The following table collects calculated volumes per atom for 12 crystals of space group Cm. We obtain them with PBE in VASP. The mean atomic mass in the table follows from the formula rather than from the calculations.

```
crystal,volume per atom (Å³),mean atomic mass (u)
GaIn2Sb2P,30.7,95.64
Ga4InAs4P,24.2,72.44
AlGaIn2P4,23.5,56.28
TaNbBi2,23.3,172.95
Ag10P2S8ICl3,22.8,67.93
Al5AsP2N2,16.4,29.98
Ta2Nb2AsP3,16.4,89.44
NaLi3Ta2Nb2O12,15.1,39.18
Cd2CuGeO4,14.7,53.12
Al3GaInBN6,10.8,30.03
Al2SiGeO7,10.8,24.24
Al3BN4,9.5,18.47
```

In most cases, a crystal with a higher mean atomic mass also shows a larger volume per atom. Ta2Nb2AsP3 runs against this tendency: its mean atomic mass is higher than that of AlGaIn2P4 (89.44 u against 56.28 u), yet its volume per atom is smaller (16.4 Å³ against 23.5 Å³). Cd2CuGeO4 and Al5AsP2N2 also break the tendency: Cd2CuGeO4 has the higher mean atomic mass, 53.12 u against 29.98 u, but its volume per atom of 14.7 Å³ is smaller than the 16.4 Å³ of Al5AsP2N2.